### Maximum shift of a host atom and density of states near the Fermi level for point defects in crystals that contain fluorine

For each of 8 point defects in crystals that contain fluorine, the maximum shift of a host atom and density of states near the Fermi level were calculated using PBEsol as implemented in the unnamed code, and the results are collected in the following table.

```
crystal    crystal structure                                      defect  max. shift of a host atom (Å)  DOS within 0.4 eV of the Fermi level (states/eV per atom)
Ba6NO3F2                C2/m  Ba vacancy (site 2 of 2), cell of 35 atoms                           0.40                                                        0.1
Rb2AgPdF6             I4/mmm                 F vacancy, cell of 29 atoms                           0.26                                                        0.2
TiCoF6                 Fm-3m                Co vacancy, cell of 31 atoms                           0.11                                                        0.3
NbFeF6                 Fm-3m                Fe vacancy, cell of 31 atoms                           0.11                                                        0.4
V6O7F5                  Amm2            C interstitial, cell of 37 atoms                           0.74                                                        0.5
K2RhF6                 P-3m1                 K vacancy, cell of 26 atoms                           0.17                                                        0.5
Ta2F                    Fmmm            F interstitial, cell of 37 atoms                           0.39                                                        0.6
KFeF3                 I4/mcm                 K vacancy, cell of 29 atoms                           0.12                                                        0.6
```

We find no consistent trend linking the maximum shift of a host atom to the density of states near the Fermi level among the entries listed.